Here you find 11 crystals of space group Pmmm. For each of them, the mean nearest-neighbour distance and minimum optical phonon frequency were calculated with PBEsol in VASP, and the table shows the results.

| crystal | mean nearest-neighbour distance (Å) | min. optical phonon at Γ (cm⁻¹) |
|---|---|---|
| MgAl3B8 | 1.946 | 224.5 |
| AlCoNiIr | 2.559 | 144.0 |
| Al3Ni | 2.618 | 134.4 |
| Co2NiPd | 2.415 | 127.8 |
| Co3Ag | 2.401 | 123.6 |
| CoCuPdPt | 2.595 | 122.7 |
| YSc2InN4 | 2.293 | 106.0 |
| YScIn2N4 | 2.299 | 99.3 |
| Ru3W | 2.672 | 86.8 |
| CsCdI2Br | 3.083 | 16.0 |
| SnSiO4 | 1.879 | -191.8 |

The largest mean nearest-neighbour distance in the table belongs to CsCdI2Br and the smallest mean nearest-neighbour distance to SnSiO4. In this table, the mean nearest-neighbour distance and the minimum optical phonon frequency show no clear relation.

A negative entry in this table is not a true negative frequency but an imaginary one. Its presence shows that the structure is not stable in this form.